Crystals that contain zirconium: elastic constant C11, Fermi velocity, mean nearest-neighbour distance and elastic constant C12

Each of the 10 crystals that contain zirconium in the table was calculated with r2SCAN using VASP, and the columns give their elastic constant C11, Fermi velocity, mean nearest-neighbour distance and elastic constant C12.

| crystal | structure | C11 (GPa) | mean Fermi velocity (×10⁵ m/s) | mean nearest-neighbour distance (Å) | C12 (GPa) |
|---|---|---|---|---|---|
| ZrSe2 | fluorite | 179.14 | 3.219 | 2.851 | 46.50 |
| ZrSiCN | P4/mmm | 595.43 | 11.135 | 2.172 | 60.75 |
| ZrAl3 | Cu3Au type | 197.34 | 7.558 | 2.887 | 68.72 |
| ZrAlC2 | P4/mmm | 358.88 | 4.675 | 2.221 | 130.11 |
| Zr2CN | P4/mmm | 489.80 | 8.564 | 2.323 | 142.73 |
| ZrPd3 | Cu3Au type | 276.02 | 2.559 | 2.830 | 144.01 |
| ZrHfCN | P4/mmm | 521.83 | 9.085 | 2.305 | 151.30 |
| ZrTaC2 | P4/mmm | 541.19 | 7.950 | 2.279 | 174.37 |
| ZrCo3 | Cu3Au type | 136.20 | 2.677 | 2.633 | 202.06 |
| ZrTaCN | P4/mmm | 558.06 | 9.138 | 2.245 | 242.43 |

Of the crystals listed, ZrSiCN has the highest Fermi velocity, 11.135 ×10⁵ m/s, and ZrPd3 the lowest, 2.559 ×10⁵ m/s. There is a general tendency in the table for the Fermi velocity to be higher when the elastic constant C11 is higher. The trend does not hold for ZrPd3 and ZrSe2. With 276.02 GPa, ZrPd3 has the higher elastic constant C11 (against 179.14 GPa for ZrSe2), but its Fermi velocity is lower: 2.559 ×10⁵ m/s against 3.219 ×10⁵ m/s. If we separate the 4 crystals that contain nitrogen from the others, their mean Fermi velocity is 9.480 ×10⁵ m/s against 4.773 ×10⁵ m/s.